# Calculated effective hole masses of crystals that contain lead

We ran LDA calculations in GPAW with local orbitals for 7 crystals that contain lead and report their effective hole masses in the following table. Before these calculations, the structures had been relaxed with PBEsol. Unlike the other columns, the mean atomic mass is simply worked out from the formula.

| crystal | structure | mean atomic mass (u) | hole mass (mₑ) |
|---|---|---|---|
| Ge2PbTe2Se | P3m1 | 114 | 0.098 |
| CsRbPb2I6 | P4/mmm | 139 | 0.112 |
| CsKPb2I6 | P4/mmm | 135 | 0.112 |
| CsNaPb2I6 | P4/mmm | 133 | 0.119 |
| BeCd2PbSe4 | Pmm2 | 95 | 0.419 |
| CdPbSeS | R3m | 108 | 0.429 |
| CsAgPb2I6 | P4/mmm | 142 | 0.760 |

No clear tendency links the mean atomic mass to the effective hole mass in this table. CsAgPb2I6 has the largest effective hole mass in the table, 0.760 mₑ, and Ge2PbTe2Se the smallest, 0.098 mₑ.